**Computed shear modulus, elastic constant C33 and elastic constant C44 of selected crystals of space group R-3m**

The table below lists the shear modulus, elastic constant C33 and elastic constant C44 of 8 crystals of space group R-3m, calculated with PET-OMat-S in UPET.

| crystal | shear modulus (GPa) | C33 (GPa) | C44 (GPa) |
|---|---|---|---|
| ZrSi3Ge2N8 | 161.6 | 406.54 | 155.5 |
| Zr2Nb2MoC5 | 156.9 | 437.91 | 183.8 |
| Ni4Rh | 101.7 | 384.45 | 91.8 |
| TiAlC2 | 90.4 | 309.82 | 78.1 |
| Zr3Mo2N5 | 82.2 | 418.04 | 178.8 |
| Ni3Pb2 | 36.1 | 146.42 | 34.5 |
| Ta2Nb3 | 20.4 | 200.77 | 29.9 |
| InCuTe2 | 18.8 | 84.31 | 29.1 |

The highest shear modulus here is that of ZrSi3Ge2N8, 161.6 GPa, and the lowest is found for InCuTe2, 18.8 GPa. If the crystals are compared in pairs, the one with the higher elastic constant C44 usually also has the higher shear modulus.

The trend does not hold everywhere. Compare Zr3Mo2N5 and Ni4Rh, with an elastic constant C44 of 178.8 GPa and 91.8 GPa respectively. Although Zr3Mo2N5 has the higher elastic constant C44, its shear modulus of 82.2 GPa is lower than the 101.7 GPa found for Ni4Rh. The mean shear modulus is 133.6 GPa among the 3 crystals that contain zirconium and 53.5 GPa among the remainder.